# Effective electron mass, effective hole mass and volume per atom for a set of crystals of three elements

The table lists the effective electron mass, effective hole mass and volume per atom of 11 crystals of three elements, calculated with PBEsol in GPAW 26.7.0.

| crystal | structure | electron mass (mₑ) | hole mass (mₑ) | volume per atom (Å³) |
|---|---|---|---|---|
| CsGeCl3 | P2_1/m | 1.29 | 2.39 | 32.625 |
| MgCdSe2 | P3m1 | 0.12 | 0.33 | 27.083 |
| NaCuI2 | R-3m | 0.39 | 0.96 | 26.971 |
| Cd4TeS3 | P-43m | 0.08 | 0.21 | 26.730 |
| Zn5PbSe6 | P3m1 | 0.74 | 0.41 | 24.389 |
| Ca4As2O | I4/mmm | 0.26 | 0.33 | 22.223 |
| BeHg3S4 | P-43m | 0.09 | 0.87 | 22.140 |
| GaInS3 | R32 | 0.07 | 0.62 | 19.976 |
| TiPb3O5 | I4/mcm | 0.85 | 0.52 | 15.291 |
| MgSnO3 | C2/m | 0.28 | 2.73 | 11.819 |
| AlBN2 | Pmc2_1 | 0.69 | 0.89 | 8.067 |

Across this table, effective hole mass and volume per atom vary without a clear connection. For the 3 crystals that contain oxygen, the mean volume per atom is 16.444 Å³. For the rest it is 23.498 Å³.